## Project table of crystals that contain germanium with band gaps

For this entry we calculated the band gaps of 7 crystals that contain germanium, using HSEsol as implemented in VASP. The crystal structures were relaxed beforehand with PBE, not with the method used for these values. Unlike the other columns, the mean atomic mass is simply worked out from the formula.

```json
[
  {"crystal": "Ge2BiSbTe4Se", "structure": "Cm", "mean atomic mass (u)": 118.4, "band gap (eV)": 0.245},
  {"crystal": "SrGeTeS6", "structure": "P312", "mean atomic mass (u)": 53.4, "band gap (eV)": 0.678},
  {"crystal": "ZrHf2GeO8", "structure": "Pmm2", "mean atomic mass (u)": 54.1, "band gap (eV)": 2.152},
  {"crystal": "ZrGeO4", "structure": "P-4m2", "mean atomic mass (u)": 38.0, "band gap (eV)": 2.287},
  {"crystal": "HfGeO4", "structure": "P-4m2", "mean atomic mass (u)": 52.5, "band gap (eV)": 2.323},
  {"crystal": "TiGeO4", "structure": "P-4m2", "mean atomic mass (u)": 30.7, "band gap (eV)": 3.499},
  {"crystal": "HfGeO4", "structure": "P2_1/c", "mean atomic mass (u)": 52.5, "band gap (eV)": 4.003}
]
```

The band gap ranges from 0.245 eV for Ge2BiSbTe4Se up to 4.003 eV for HfGeO4 (P2_1/c). The band gap and the mean atomic mass mostly move in opposite directions here, with a few crystals out of step. For HfGeO4 (P2_1/c) and ZrGeO4 the rule breaks down. The band gap is 4.003 eV for HfGeO4 (P2_1/c) and 2.287 eV for ZrGeO4, while the mean atomic mass is 52.5 u for HfGeO4 (P2_1/c) and 38.0 u for ZrGeO4, so the mean atomic mass of HfGeO4 (P2_1/c) is higher. For TiGeO4 3.499 eV, ZrGeO4 2.287 eV, HfGeO4 (P-4m2) 2.323 eV, where one element steps down its group, the band gap follows no single direction. If we take only the 3 crystals that contain hafnium, the band gap averages 2.826 eV. Over the remaining crystals it averages 1.677 eV.